We start from a table of 12 crystals that contain iron. The columns give the density and degree of spin polarisation near the Fermi level, which were obtained from PBEsol calculations run in Quantum ESPRESSO 7.5.

| crystal | structure | density (g/cm³) | degree of spin polarisation (%) |
|---|---|---|---|
| Li2FeO2 | P-3m1 | 4.0 | 100.0 |
| MgFeO3 | R-3 | 4.5 | 100.0 |
| Fe3CoB4 | Pm | 7.3 | 74.4 |
| RbFe2As2 | I4/mmm | 5.8 | 64.9 |
| Fe2MoB4 | Immm | 7.4 | 62.8 |
| Fe3PdN | Pm-3m | 8.7 | 62.6 |
| FeNi2Cu | R3m | 9.1 | 55.3 |
| Fe2CoCu | Cmmm | 8.8 | 46.5 |
| MnFe3 | Cmmm | 8.6 | 43.9 |
| Ca2FeNiO6 | P4/mmm | 4.7 | 35.2 |
| CaFe2GeO6 | Fm-3m | 5.2 | 32.0 |
| FeCuBr4 | Cmmm | 5.1 | 18.3 |

If we sort the crystals by degree of spin polarisation near the Fermi level, the density values come out in no recognisable order. Of all the crystals listed, FeNi2Cu has the highest density, 9.1 g/cm³, while Li2FeO2 has the lowest, 4.0 g/cm³. The 4 crystals that contain oxygen have a mean density of 4.6 g/cm³. For the others, the mean is 7.6 g/cm³.